This table covers 8 point defects in crystals that contain indium. For each, it gives the change in volume per atom and gap between filled and empty levels. We calculated them with r2SCAN+D3(BJ)-ATM in the unnamed code.

| crystal | crystal structure | defect | change in volume (%) | gap between filled and empty levels (eV) |
|---|---|---|---|---|
| In2Ge2O7 | C2/m | B-doped, cell of 33 atoms | -3.5 | 1.0 |
| InSiTe3 | P-31m | S-doped, cell of 30 atoms | -1.4 | 0.7 |
| GaInO3 | P6_3/mmc | 12.5% Al | -0.7 | 2.3 |
| Al3InO6 | R3 | Ga-doped, cell of 40 atoms | 0.6 | 4.4 |
| Sc7InN8 | C2/m | 12.5% C | 1.5 | 0.0 |
| Ba3In2SeO5 | P4/mmm | Bi-doped, cell of 44 atoms | 1.8 | 0.0 |
| AlGaInP3 | C222_1 | Sn-doped, cell of 24 atoms | 2.2 | 0.0 |
| In2Si2O7 | C2/m | Br-doped, cell of 44 atoms | 4.4 | 0.0 |

In most cases, a larger gap between filled and empty levels comes with a smaller change in volume per atom. Ga-doped Al3InO6 and B-doped In2Ge2O7 break the pattern. The gap between filled and empty levels is 4.4 eV for Ga-doped Al3InO6 and 1.0 eV for B-doped In2Ge2O7. The change in volume per atom is 0.6 % for Ga-doped Al3InO6 and -3.5 % for B-doped In2Ge2O7, so that of Ga-doped Al3InO6 is larger.